# Computed bulk modulus, longitudinal speed of sound and shear modulus for a set of crystals of space group Cmmm

We calculated the bulk modulus, longitudinal speed of sound and shear modulus of 7 crystals of space group Cmmm with SevenNet-l3i5, using SevenNet, and collect the results in the table below.

\begin{tabular}{lrrr}
\hline
crystal & bulk modulus (GPa) & longitudinal speed of sound (km/s) & shear modulus (GPa) \\
\hline
YAl3N4 & 218.21 & 8.34 & 80.6 \\
HfSiO4 & 242.35 & 7.55 & 127.9 \\
Hf2Ag & 103.35 & 3.26 & 22.5 \\
LaZn2Pt3 & 139.99 & 3.86 & 36.9 \\
TiMo7 & 242.03 & 5.57 & 36.3 \\
Mn2Ni9Pt & 178.31 & 5.18 & 69.5 \\
BaSrHf2O6 & 153.28 & 5.98 & 93.4 \\
\hline
\end{tabular}

The bulk modulus ranges from 103.35 GPa for Hf2Ag to 242.35 GPa for HfSiO4. The longitudinal speed of sound and the bulk modulus are positively correlated: where the longitudinal speed of sound is higher, the bulk modulus is usually higher too. Comparing YAl3N4 and HfSiO4 shows a deviation from this behaviour, since YAl3N4 combines a higher longitudinal speed of sound (8.34 km/s against 7.55 km/s) with a bulk modulus that is lower (218.21 GPa against 242.35 GPa).